Calculated band gaps of crystals of space group Imm2 that contain oxygen

For 9 crystals of space group Imm2 that contain oxygen we calculated the band gaps with r2SCAN in VASP, and the results are in the table below. Before these calculations, all structures were relaxed with PBEsol. Keep in mind that the mean atomic mass is worked out from the formula alone.

| crystal | mean atomic mass (u) | band gap (eV) |
|---|---|---|
| Hf3SiO4 | 78.4 | 0.0 |
| MgZn3O4 | 35.6 | 1.7 |
| BaCaZr2O6 | 45.6 | 4.3 |
| HfSiGePbO8 | 51.2 | 1.3 |
| HfTiSiGeO8 | 37.9 | 2.0 |
| NbIr2RuO8 | 58.9 | 0.0 |
| TiNbO4 | 34.1 | 0.0 |
| ScTaPb2O6 | 73.6 | 3.2 |
| Ti3SnO4 | 40.8 | 0.0 |

There is no clear pattern linking the mean atomic mass to the band gap in this table. These results don't settle whether each crystal can be made. Some of them have only ever existed on paper.